Computed effective electron mass and Poisson's ratio for crystals that contain sulfur

Below are 10 crystals that contain sulfur with their effective electron mass and Poisson's ratio. The values come from calculations with PBE+D4, run in CP2K. The mean atomic mass needs no calculation. The formula alone fixes it.

| crystal | structure | electron mass (mₑ) | Poisson's ratio | mean atomic mass (u) |
|---|---|---|---|---|
| La2Se2S | P-6m2 | 0.674 | 0.409 | 94 |
| Cd4Se3S | P-43m | 0.066 | 0.374 | 90 |
| Cd2SeS | P-4m2 | 0.081 | 0.373 | 84 |
| ZnHgS2 | P-4m2 | 0.074 | 0.356 | 83 |
| Cd4SeS3 | P-43m | 0.097 | 0.377 | 78 |
| Zn3HgSe2S2 | P3m1 | 0.087 | 0.334 | 77 |
| CdS | zinc blende | 0.115 | 0.373 | 72 |
| Al4TeSe2S | P3m1 | 0.447 | 0.252 | 53 |
| Li4SeS | R-3m | 0.432 | 0.185 | 23 |
| Li2S | antifluorite | 0.402 | 0.182 | 15 |

La2Se2S has the highest Poisson's ratio in the table, 0.409. Li2S has the lowest Poisson's ratio, 0.182. Most pairs of crystals follow one pattern. The one with the higher mean atomic mass also has the higher Poisson's ratio.

One exception is Cd2SeS against Cd4SeS3. Cd2SeS has the higher mean atomic mass (84 u against 78 u), but its Poisson's ratio is lower: 0.373 against 0.377. Averaged over the 4 crystals that contain cadmium, the Poisson's ratio is 0.374. For the others it is 0.286.